Surface energy, mean nearest-neighbour distance and density of states near the Fermi level of films with (110) faces

The table lists the surface energy, mean nearest-neighbour distance and density of states near the Fermi level of 16 films with (110) faces, calculated with PBEsol in GPAW 26.7.0.

```
crystal,crystal structure,film,surface energy (J/m²),mean nearest-neighbour distance (Å),DOS within 0.2 eV of the Fermi level (states/eV per atom)
WMoSi4(110),C2/m,8.9 Å,2.473,2.5407,0.47
CoNiW2(110),Pmmm,4.3 Å,2.813,2.4735,1.24
Cu(110),fcc,5.1 Å,1.899,2.4578,0.36
TaAl(110),P4/mmm,11.9 Å,2.270,2.7831,0.55
WMoSi3Ge(110),P4mm,6.8 Å,2.319,2.5381,0.67
Al2NiRu(110),P4/mmm,6.3 Å,2.167,2.4942,0.50
Ga2Cu(110),antifluorite,8.1 Å,1.078,2.5090,0.40
WMo(110),Cmme,7.7 Å,3.598,2.5700,0.92
MnZn(110),CsCl type,4.2 Å,1.851,2.5788,1.39
AlFe(110),CsCl type,6.0 Å,2.332,2.4582,1.27
GaFe3(110),Fm-3m,4.0 Å,2.167,2.4081,1.07
NiGe(110),Pnma,7.2 Å,1.811,2.2864,0.55
TiTaSi4(110),F222,8.3 Å,2.694,2.5116,0.55
Ni(110),fcc,3.7 Å,2.687,2.3206,1.85
V2MnCo(110),P4/mmm,6.1 Å,2.790,2.3928,0.88
TiSiGe(110),F222,4.2 Å,1.943,2.5006,0.51
```

Sorting by the density of states near the Fermi level does not give any clear pattern in the mean nearest-neighbour distance. In the table, TaAl(110) has the largest mean nearest-neighbour distance, at 2.7831 Å, and NiGe(110) has the smallest mean nearest-neighbour distance, at 2.2864 Å.